**A table of density and volume per atom for crystals that contain barium**

The table lists the density and volume per atom of 15 crystals that contain barium, which I calculated with PBEsol in the unnamed code. I list the mean atomic mass for reference. It comes from the formula, not from the calculations.

```
crystal            structure  density (g/cm³)  volume per atom (Å³)  mean atomic mass (u)
Ba3Au2                   R-3              7.5                 35.90                161.19
BaSn2              CdI2 type              6.0                 34.34                124.92
BaBr2                  P-62m              5.1                 32.50                 99.05
BaCaLi2Bi2             P-3m1              5.9                 28.40                101.54
BaZrSe3     cubic perovskite              5.5                 28.13                 93.09
BaAlGe                I4_1md              4.8                 27.06                 78.98
BaMnF6                 Fm-3m              3.1                 20.72                 38.28
BaO2                fluorite              5.0                 18.62                 56.44
Ba3ZrOsO7               I4mm              7.5                 14.82                 67.12
BaRu2O6                P-31m              5.5                 14.53                 48.38
BaSrZrHfO6              Pmmm              6.9                 14.23                 59.07
BaSrZrSnO6             F-43m              6.3                 14.00                 53.09
BaNiF6                  R-3m              4.8                 13.34                 38.75
Ba2VFeO6                Pmm2              6.5                 12.25                 47.74
BaSrTi2O6               Pmm2              5.7                 12.21                 41.67
```

At the top of the range in volume per atom is Ba3Au2 with 35.90 Å³, at the bottom BaSrTi2O6 with 12.21 Å³. Crystals with a higher mean atomic mass mostly have a larger volume per atom as well. BaSrZrSnO6 and BaMnF6 go against this. BaSrZrSnO6 has the higher mean atomic mass of the two (53.09 u against 38.28 u), but its volume per atom of 14.00 Å³ is smaller than the 20.72 Å³ of BaMnF6. These calculations do not show whether all of these crystals can be made, and some of them exist only on paper.